### Results for gallium-doped crystals: maximum gap near the Fermi level and substitution energy

The table below lists the maximum gap near the Fermi level and substitution energy of 14 gallium-doped crystals, as calculated with r2SCAN in GPAW.

| crystal | crystal structure | defect | max. gap near the Fermi level (eV) | substitution energy (eV) |
|---|---|---|---|---|
| TiSiC2 | P3m1 | Ga-doped, cell of 36 atoms | 1.258 | 2.12 |
| MgZn5Te3S3 | Pm | Ga-doped, cell of 24 atoms | 1.120 | 1.50 |
| Pb5Se4S | R-3m | Ga-doped, cell of 30 atoms | 0.312 | 1.18 |
| Al2CdSe4 | I-4 | Ga-doped, cell of 35 atoms | 2.595 | 0.79 |
| Si7Ge | P2_1/m | Ga-doped, cell of 32 atoms | 0.494 | 0.69 |
| CdAs2 | I4_122 | Ga-doped, cell of 24 atoms | 0.300 | 0.54 |
| CdHgS2 | P-4m2 | Ga-doped, cell of 32 atoms | 0.625 | 0.41 |
| SiGe | P2_1 | Ga-doped, cell of 32 atoms | 0.545 | 0.34 |
| LiInTe2 | I-42d | Ga-doped, cell of 32 atoms | 1.933 | 0.16 |
| AlInSbAs | R3m | Ga-doped, cell of 28 atoms | 0.387 | 0.16 |
| Si3Ge5 | Pmm2 | Ga-doped, cell of 32 atoms | 0.650 | 0.15 |
| Si4Ge3Sn | Cm | Ga-doped, cell of 32 atoms | 0.282 | −0.11 |
| Cu2ZnSnS4 | I-4 | Ga-doped, cell of 32 atoms | 0.637 | −0.75 |
| CaHgGeSe3 | P-6 | Ga-doped, cell of 36 atoms | 0.711 | −0.88 |

Of the crystals in the table, Ga-doped TiSiC2 has the highest substitution energy, at 2.12 eV, and Ga-doped CaHgGeSe3 the lowest substitution energy, at −0.88 eV. The values for substitution energy and maximum gap near the Fermi level appear unrelated in this table. The workflow considers neutral defects only, with energies for atoms taken from or given to the pure elements.